Films that contain zinc: ionisation energy, minimum direct gap and electron affinity

The 11 films that contain zinc in the table come with their ionisation energy, minimum direct gap and electron affinity. These are PBEsol results from VASP 6.6.1.

```
crystal            crystal structure                     film  ionisation energy (eV)  minimum direct gap (eV)  electron affinity (eV)
MgZn2CdO4(010)                     –  11 Å, Cd at the surface                    5.15                    0.647                   4.502
ZnCdF4(100)                     Cmmm                   13.9 Å                    8.39                    2.474                   5.923
ZnSnSbAs(11-20)                  R3m                    8.5 Å                    4.67                    0.501                   4.455
ZnCd3Ge4N8(010)                    –  14 Å, Zn at the surface                    6.15                    1.057                   5.096
ZnSnTeC(11-20)                   R3m                    3.8 Å                    5.06                    1.454                   3.763
MgZnO2(001)                        –  11 Å, Zn at the surface                    4.53                    2.809                   3.143
Zn2Cd2TeS3(11-20)               P3m1                    4.0 Å                    6.03                    2.641                   3.384
BaZnF4(010)                   Cmc2_1                   21.8 Å                    7.23                    4.617                   2.666
Mg4ZnO5(010)                    Immm                    6.3 Å                    4.95                    2.681                   2.271
ZnCl2(110)                     I-42d                    7.8 Å                    7.65                    3.819                   3.829
Zn2SO(010)                        Cm                   10.4 Å                    6.16                    1.940                   4.218
```

Of all entries, BaZnF4(010) has the largest minimum direct gap, 4.617 eV. ZnSnSbAs(11-20) has the smallest one, 0.501 eV. Where the electron affinity is larger, the minimum direct gap is usually smaller. An example against the trend: ZnCdF4(100) has an electron affinity of 5.923 eV, ZnSnSbAs(11-20) one of 4.455 eV. The minimum direct gap of ZnCdF4(100) is 2.474 eV, which is larger than 0.501 eV for ZnSnSbAs(11-20). ZnCl2(110) and Zn2Cd2TeS3(11-20) are another exception. ZnCl2(110) has the larger electron affinity, with 3.829 eV against 3.384 eV. Yet its minimum direct gap is larger, with 3.819 eV against 2.641 eV.